# Values of surface energy, electron affinity, ionisation energy and band gap in films that contain zinc

Here are 10 films that contain zinc with their surface energy, electron affinity, ionisation energy and band gap. The values were calculated with PBEsol, using VASP.

```
crystal             crystal structure   film  surface energy (J/m²)  electron affinity (eV)  ionisation energy (eV)  band gap (eV)
ZnHg4Te4Se(11-20)                 R3m  6.7 Å                   0.20                     4.2                    5.04          0.843
MgZn3O4(100)                     Imm2  8.6 Å                   1.19                     4.1                    5.39          1.246
Zn3Hg2S5(11-20)                   R3m  7.8 Å                   0.29                     4.4                    5.89          1.493
Zn2HgTe3(11-20)                  P3m1  4.4 Å                   0.21                     3.4                    5.27          1.851
Zn3Cd2Te2S3(11-20)                R3m  6.1 Å                   0.27                     3.8                    5.62          1.867
BaSrZn2S2O2(010)                 Amm2  9.6 Å                   0.82                     2.7                    4.68          1.960
Zn3BeSeS3(11-20)                 P3m1  9.4 Å                   0.36                     3.3                    5.80          2.502
Zn5Te3S2(11-20)                   R3m  4.1 Å                   0.24                     3.0                    5.65          2.608
ScZnGaO4(11-20)                   R3m  6.5 Å                   1.10                     3.5                    6.21          2.695
BaZnF4(110)                    Cmc2_1  4.0 Å                   0.44                     1.9                    6.84          4.901
```

The electron affinity ranges from 1.9 eV for BaZnF4(110) up to 4.4 eV for Zn3Hg2S5(11-20). On the whole, the electron affinity goes down as the band gap goes up: where the band gap is larger, the electron affinity is mostly smaller. The tendency does not hold for ScZnGaO4(11-20) and BaSrZn2S2O2(010). Although ScZnGaO4(11-20) has a larger band gap (2.695 eV against 1.960 eV), its electron affinity (3.5 eV) is larger than that of BaSrZn2S2O2(010) (2.7 eV).